Using VASP 6.6.1 with PBE0, we obtained the maximum atomic spin moment and band gap of 9 crystals that contain oxygen, listed below. Before the calculations, the structures were relaxed using PBE.

| crystal | structure | max. spin moment of an atom (μB) | band gap (eV) |
|---|---|---|---|
| NaMn7O7F | P3m1 | 4.567 | 0.8 |
| LiNbMnO4 | P4_322 | 4.558 | 4.4 |
| ScFeBi2O6 | R3 | 4.200 | 4.1 |
| LiHfFeO4 | I-4m2 | 4.157 | 4.8 |
| LiTiFeO4 | Imm2 | 4.133 | 3.9 |
| LaYCr2O6 | R3 | 2.834 | 5.2 |
| BaNbCrPbO6 | F-43m | 2.821 | 4.1 |
| SrNbCrPbO6 | F-43m | 2.806 | 4.0 |
| CaNbCrPbO6 | F-43m | 2.797 | 3.9 |

Across these crystals, the maximum atomic spin moment gives little guide to the band gap. At the two ends of the maximum atomic spin moment range sit NaMn7O7F, with 4.567 μB, and CaNbCrPbO6, with 2.797 μB.